Calculated formation energy and density of states near the Fermi level of crystals that contain ruthenium

The table below gives calculated formation energy and density of states near the Fermi level for 7 crystals that contain ruthenium, obtained with r2SCAN as implemented in VASP.

| crystal | structure | formation energy (eV/atom) | DOS within 0.2 eV of the Fermi level (states/eV per atom) |
|---|---|---|---|
| TaRuN | P4/nmm | -0.695 | 0.575 |
| NbAlRhRu | P4mm | -0.692 | 0.599 |
| PdPt2RuSi4 | Pm | -0.681 | 0.242 |
| Al2Ru | antifluorite | -0.371 | 0.394 |
| RuMoGe2 | P2_1 | -0.149 | 0.626 |
| Rh2Ru5 | C2/m | 0.066 | 1.017 |
| NiRu2 | Immm | 0.080 | 0.926 |

Crystals with a higher density of states near the Fermi level generally also have a higher formation energy, although the pattern is not without exceptions. TaRuN and PdPt2RuSi4 go against this tendency. The density of states near the Fermi level of TaRuN is higher (0.575 states/eV per atom compared with 0.242 states/eV per atom), but its formation energy, at -0.695 eV/atom, is lower than the -0.681 eV/atom of PdPt2RuSi4. Likewise, NbAlRhRu has a higher density of states near the Fermi level than Al2Ru (0.599 states/eV per atom versus 0.394 states/eV per atom), whilst its formation energy is lower (-0.692 eV/atom versus -0.371 eV/atom). Of the crystals listed, TaRuN has the lowest formation energy (-0.695 eV/atom) and NiRu2 the highest (0.080 eV/atom).